I calculated the effective hole masses for 12 crystals of four elements with PBEsol, using SIESTA, and put the results in the table below. The atomic positions and cells were relaxed with PBE first, and the calculations here were run on those structures. The mean atomic mass column comes straight from the formula, not from the calculations.

| crystal | mean atomic mass (u) | hole mass (mₑ) |
|---|---|---|
| Sc2AlGaO6 (R3) | 28 | 1.9 |
| LaAl2BiO6 (R32) | 50 | 1.8 |
| CaPt3PbO8 (R3m) | 74 | 1.4 |
| LaLuY2O6 (P3m1) | 59 | 1.2 |
| Cs2PtI3Cl3 (R3m) | 105 | 1.2 |
| MgHfAl2O6 (Pmma) | 35 | 1.2 |
| ScZnInO4 (R3m) | 41 | 0.8 |
| Sc3Al3In2N8 (Pm) | 35 | 0.7 |
| ScAlInN3 (P2_1/m) | 38 | 0.6 |
| YScInN3 (Imm2) | 48 | 0.6 |
| YAlInN3 (Imm2) | 45 | 0.4 |
| Cs2PdI2F4 (C2/m) | 78 | 0.3 |

At the top end for effective hole mass is Sc2AlGaO6 with 1.9 mₑ. At the bottom is Cs2PdI2F4 with 0.3 mₑ. As far as this table goes, the effective hole mass doesn't follow the mean atomic mass in any consistent way.